## Calculated Young's modulus and transverse speed of sound of crystals that contain magnesium

This table gives Young's modulus and transverse speed of sound for 15 crystals that contain magnesium. Calculations done in UPET at the PET-MAD-S 1.6 level. The mean atomic mass column comes from the formula, not from the calculations.

```
crystal	structure	Young's modulus (GPa)	transverse speed of sound (km/s)	mean atomic mass (u)
NaMgF3	Pnma	116.7	3.86	20.9
Mg5TeSe2S2	I4mm	92.3	3.17	47.1
LuYMgOs	F-43m	78.1	1.77	119.6
MgZn2CdS4	P-42m	66.3	2.56	49.5
Mg6SeS5	P31m	52.0	2.91	32.1
Mg3Zn2Cd4Se9	Cm	50.1	1.99	75.8
MgAlSe2I	P2/m	49.5	2.21	67.2
MgZnCd4S6	P3m1	48.8	2.05	61.0
MgZnPbS3	P3m1	40.6	1.62	65.5
MgZnCd2Te4	P-4m2	40.5	1.72	103.1
Mg2ZnCdTe4	Cm	40.4	1.80	92.1
Mg3Te2Se	P3m1	39.1	2.01	67.8
MgHg7Se2S6	P3m1	37.6	1.40	111.2
MgCdTeSe	P3m1	35.7	1.70	85.8
MgHfCu2Te4	I-4	29.6	1.34	105.0
```

Most crystals here follow one pattern. The higher the mean atomic mass, the lower the transverse speed of sound. A few break it. Mg2ZnCdTe4 and MgZnPbS3 go against this. Mean atomic mass: 92.1 u for Mg2ZnCdTe4, 65.5 u for MgZnPbS3. Transverse speed of sound: 1.80 km/s for Mg2ZnCdTe4, 1.62 km/s for MgZnPbS3. So Mg2ZnCdTe4 has the higher mean atomic mass but the higher transverse speed of sound. A further exception is LuYMgOs versus MgCdTeSe. LuYMgOs has mean atomic mass 119.6 u and transverse speed of sound 1.77 km/s. MgCdTeSe has mean atomic mass 85.8 u and transverse speed of sound 1.70 km/s. The higher mean atomic mass goes with the higher transverse speed of sound here too. Transverse speed of sound runs from 1.34 km/s for MgHfCu2Te4 up to 3.86 km/s for NaMgF3.